Outward shift of the neighbours and maximum shift of a host atom of silicon vacancies: calculated values

The table lists 16 silicon vacancies together with their outward shift of the neighbours and maximum shift of a host atom. All values were calculated with CHGNet 0.3.0 in the chgnet package.

| crystal | crystal structure | defect | mean outward shift of neighbours (Å) | max. shift of a host atom (Å) |
|---|---|---|---|---|
| Si4GeSnN8 | Pm | Si vacancy (site 3 of 4), cell of 27 atoms | -0.4 | 1.601 |
| Si | R-3 | Si vacancy (site 1 of 2), cell of 31 atoms | -0.4 | 1.123 |
| ZrSiC2 | R3m | Si vacancy, cell of 27 atoms | 0.5 | 0.572 |
| HfSi2GeO8 | I-4 | Si vacancy (site 1 of 2), cell of 23 atoms | 0.4 | 0.494 |
| ZnSiN2 | R3m | Si vacancy, cell of 27 atoms | 0.5 | 0.454 |
| WMoSi3Ge | P4mm | Si vacancy (next to 1 Ge, 4 Mo, 4 Si and 1 W), cell of 23 atoms | -0.1 | 0.375 |
| Si4SnC5 | P3m1 | Si vacancy (site 2 of 4), cell of 29 atoms | 0.3 | 0.277 |
| Si5SnC6 | Cm | Si vacancy (site 1 of 5), cell of 35 atoms | 0.2 | 0.256 |
| CrSi2 | P6_222 | Si vacancy, cell of 26 atoms | 0.0 | 0.233 |
| Si2GeSnO8 | Cmmm | Si vacancy, cell of 23 atoms | 0.1 | 0.225 |
| SiGe | P3m1 | Si vacancy (site 1 of 6), cell of 47 atoms | -0.2 | 0.203 |
| Si2Sn | Pm | Si vacancy (site 3 of 8), cell of 23 atoms | -0.1 | 0.187 |
| Si3GeO8 | Cmmm | Si vacancy (site 1 of 2), cell of 23 atoms | 0.1 | 0.172 |
| ZrSi5C6 | R3 | Si vacancy (site 3 of 3), cell of 23 atoms | 0.1 | 0.141 |
| Si9Ge | Cm | Si vacancy (site 8 of 9), cell of 29 atoms | 0.1 | 0.076 |
| MnSi | P2_13 | Si vacancy, cell of 31 atoms | 0.0 | 0.048 |

Now we compare the maximum shift of a host atom with the outward shift of the neighbours. In this table, no clear relation between them can be seen. For the Si vacancy in Si4GeSnN8 the maximum shift of a host atom is 1.601 Å, the largest value in the table. For the Si vacancy in MnSi it is 0.048 Å, the smallest value.